For 12 crystals of three elements, the orbital moment of the most magnetic element and formation energy were computed with PBEsol in GPAW. The table shows them. The mean atomic mass column comes from the formula, not from the calculations.

| crystal | mean atomic mass (u) | orbital moment of the most magnetic element (μB) | formation energy (eV/atom) |
|---|---|---|---|
| Mn2Fe3Co (P-3m1) | 56.1 | 0.053 | 0.099 |
| Sc2CoPb (P4/mmm) | 89.0 | 0.039 | -0.380 |
| In2Fe4Co (R-3m) | 73.1 | 0.070 | 0.110 |
| Mn2PdPt (Pmmm) | 102.8 | 0.019 | -0.258 |
| CsMnSb (P4/nmm) | 103.2 | 0.046 | -0.155 |
| Co2NiIr (P4/mmm) | 92.2 | 0.100 | 0.075 |
| FeNiSb (P-62m) | 78.8 | 0.101 | 0.092 |
| Sc2CoSn (P4/mmm) | 66.9 | 0.040 | -0.499 |
| Mn4Al5Co (P4/mmm) | 41.4 | 0.043 | -0.303 |
| MnNi6Sn (P4/mmm) | 65.7 | 0.028 | -0.139 |
| MnCo2Ge (Heusler) | 61.4 | 0.028 | -0.258 |
| MnFe2Co (P4/mmm) | 56.4 | 0.060 | 0.060 |

Crystals with a higher orbital moment of the most magnetic element mostly have a higher formation energy as well, though not without exceptions. An exception is Sc2CoSn: its orbital moment of the most magnetic element is higher than that of Mn2PdPt (0.040 μB against 0.019 μB), yet its formation energy is lower (-0.499 eV/atom against -0.258 eV/atom). Mn4Al5Co is another exception. Its orbital moment of the most magnetic element is higher than that of MnNi6Sn (0.043 μB against 0.028 μB), yet its formation energy is lower (-0.303 eV/atom against -0.139 eV/atom). For the 3 crystals that contain nickel, the orbital moment of the most magnetic element averages 0.076 μB. The remaining crystals average 0.044 μB. FeNiSb has the highest orbital moment of the most magnetic element in the table (0.101 μB). The lowest orbital moment of the most magnetic element belongs to Mn2PdPt (0.019 μB).